We ran PBE+U+D3(BJ)-ATM calculations in the unnamed code for 6 crystals that contain scandium. The table gives the resulting mean nearest-neighbour distance, minimum optical phonon frequency and effective electron mass for each of them.

| crystal | mean nearest-neighbour distance (Å) | min. optical phonon at Γ (cm⁻¹) | electron mass (mₑ) |
|---|---|---|---|
| BaSc2ZrO6 (R32) | 2.0638 | −228 | 0.7 |
| BaSc2HfO6 (R32) | 2.0620 | −205 | 0.5 |
| BaSc2SnO6 (R32) | 2.0573 | −169 | 0.4 |
| BaSc2TiO6 (R32) | 1.9845 | −272 | 1.1 |
| ScInCu2O4 (P-3m1) | 1.9348 | 38 | 0.4 |
| ScAlCu2O4 (P-3m1) | 1.9090 | 51 | 0.5 |

The minimum optical phonon frequency and the mean nearest-neighbour distance tend to move in opposite directions: where the minimum optical phonon frequency is higher, the mean nearest-neighbour distance is usually smaller. This does not hold for BaSc2HfO6 and BaSc2TiO6. The minimum optical phonon frequency of BaSc2HfO6 is higher (−205 cm⁻¹ against −272 cm⁻¹), but its mean nearest-neighbour distance of 2.0620 Å is larger than the 1.9845 Å of BaSc2TiO6. Along BaSc2TiO6 1.9845 Å, BaSc2ZrO6 2.0638 Å, BaSc2HfO6 2.0620 Å, where one element is replaced by the next one down its group, the mean nearest-neighbour distance does not follow a single direction. In this table, imaginary phonon frequencies are listed as negative values. If you see one, the structure is not stable in the form it was computed in.